The table lists the band gap and formation energy of 16 crystals of space group Imm2 that contain scandium, calculated with r2SCAN in the unnamed code. The mean atomic mass column reflects the formula of each crystal, not a computed value.

| crystal | band gap (eV) | formation energy (eV/atom) | mean atomic mass (u) |
|---|---|---|---|
| KScCuO3 | 0.000 | -1.95 | 33 |
| YScAlN3 | 0.960 | -1.64 | 34 |
| ScGa2N3 | 2.850 | -0.99 | 38 |
| ScGa2InO6 | 2.996 | -2.45 | 40 |
| YSc3InN5 | 0.976 | -1.65 | 41 |
| Y2Sc2Ga2InN7 | 1.502 | -1.14 | 44 |
| YScInN3 | 1.602 | -1.32 | 48 |
| ScGa2InS6 | 0.564 | -1.03 | 49 |
| YSc2In3N6 | 0.996 | -0.97 | 51 |
| La2Sc2Ga2InN7 | 0.845 | -0.91 | 51 |
| ScGa2InSe6 | 0.000 | -0.85 | 77 |
| ScGeBiTe2S2 | 0.000 | -0.65 | 92 |
| La3Sc | 0.000 | 0.06 | 115 |
| ScTaNb2Re2 | 0.000 | -0.18 | 131 |
| ScTa3Re2 | 0.000 | -0.24 | 160 |
| ScAu7Pt | 0.000 | -0.31 | 180 |

In general, where the band gap is larger, the formation energy is lower. The trend fails for YSc2In3N6 against KScCuO3: YSc2In3N6 leads in band gap (0.996 eV against 0.000 eV), but its formation energy is higher (-0.97 eV/atom against -1.95 eV/atom).

The 6 crystals that contain gallium have a mean band gap of 1.460 eV, the others 0.453 eV. Moving one element down its group, the band gap falls at each step: ScGa2InO6 2.996 eV, ScGa2InS6 0.564 eV, ScGa2InSe6 0.000 eV. These calculations do not establish that every crystal here can be made. Some exist only on paper.